The following table gives calculated values of densities of states near the Fermi level for 11 crystals that contain nitrogen. The calculations were carried out in CP2K at the optB88-vdW level. The geometries entering the calculations had been obtained earlier by relaxation with PBEsol. The mean atomic mass listed for each crystal follows from its formula alone and does not come from the calculations.

| crystal | structure | mean atomic mass (u) | DOS within 0.2 eV of the Fermi level (states/eV per atom) |
|---|---|---|---|
| TiMoN | Imma | 53 | 0.609 |
| HfTiSiN | R3m | 67 | 0.546 |
| ZrHfSiN | R3m | 78 | 0.443 |
| Ti3NbN4 | Cmmm | 37 | 0.426 |
| Zr3NbN4 | Cmmm | 53 | 0.376 |
| TiNb2CN2 | Imm2 | 46 | 0.349 |
| Zr3Hf2N5 | C2/m | 70 | 0.318 |
| Zr4HfCN4 | Imm2 | 61 | 0.309 |
| Ti2CN | Pmmn | 30 | 0.290 |
| HfNb2MoN4 | P2/m | 65 | 0.268 |
| TaNbN2 | P3m1 | 75 | 0.248 |

Comparing the density of states near the Fermi level with the mean atomic mass, we find no consistent pattern in these data. Splitting the table into the 5 crystals that contain titanium and the rest, we obtain mean density of states near the Fermi level values of 0.444 states/eV per atom and 0.327 states/eV per atom, respectively.